# Elemental crystals and their Debye temperature and maximum zone-centre phonon frequency without LO shift

For 8 elemental crystals, we calculated the Debye temperature and maximum zone-centre phonon frequency without LO shift with Tersoff as implemented in LAMMPS.

```
crystal  structure  elastic Debye temperature (K)  max. phonon at Γ, no LO shift (cm⁻¹)
Si            Ia-3                         511.55                                 516.5
Ge          I4/mmm                         331.86                                 364.2
Si            Cmcm                         491.77                                 558.5
Ge        P4_32_12                         235.49                                 291.7
Si          I4/mmm                         507.34                                 583.0
Ge        P6_3/mmc                         383.38                                 329.9
Ge         diamond                         382.89                                 330.0
Ge            Cmcm                         293.29                                 318.7
```

Of all crystals listed, Si (Ia-3) has the highest Debye temperature (511.55 K), while Ge (P4_32_12) has the lowest Debye temperature (235.49 K). The maximum zone-centre phonon frequency without LO shift mostly increases with the Debye temperature, so a higher Debye temperature usually means a higher maximum zone-centre phonon frequency without LO shift. Ge (P6_3/mmc) and Ge (I4/mmm) run against this tendency. Ge (P6_3/mmc) has the higher Debye temperature of the two (383.38 K against 331.86 K), yet its maximum zone-centre phonon frequency without LO shift is lower (329.9 cm⁻¹ against 364.2 cm⁻¹). The mean Debye temperature is 503.55 K among the 3 crystals that contain silicon and 325.38 K among the others.